This table holds calculated linear thermal expansion coefficient at 300 K, heat capacity at 300 K, maximum zone-centre phonon frequency without LO shift and longitudinal speed of sound for 9 crystals that contain carbon. The method is PET-OMAD-S, and the program is UPET.

```
crystal,structure,linear thermal expansion at 300 K (×10⁻⁶/K),isobaric heat capacity at 300 K (J/(K·mol of atoms)),"max. phonon at Γ, no LO shift (cm⁻¹)",longitudinal speed of sound (km/s)
SiC,P6_3mc,2,14,910.48,11.79
VC,rock salt,8,18,570.32,9.32
Sc3AlC,Pm-3m,8,22,450.23,7.98
WSi3C4,P3m1,3,15,844.65,7.83
Zr2HfCN2,I4/mmm,6,20,583.62,6.83
Nb2AsC,P6_3/mmc,5,21,603.41,6.70
Hf2TaC3,P-3m1,6,19,658.18,5.99
Sc3TlC,Pm-3m,8,22,437.34,5.69
Y3InC,Pm-3m,7,23,319.50,5.33
```

The highest maximum zone-centre phonon frequency without LO shift belongs to SiC (910.48 cm⁻¹), the lowest to Y3InC (319.50 cm⁻¹). The maximum zone-centre phonon frequency without LO shift is mostly lower where the heat capacity at 300 K is higher. Nb2AsC and VC break the pattern. The heat capacity at 300 K of Nb2AsC is higher (21 J/(K·mol of atoms) against 18 J/(K·mol of atoms)), but its maximum zone-centre phonon frequency without LO shift is higher (603.41 cm⁻¹ against 570.32 cm⁻¹).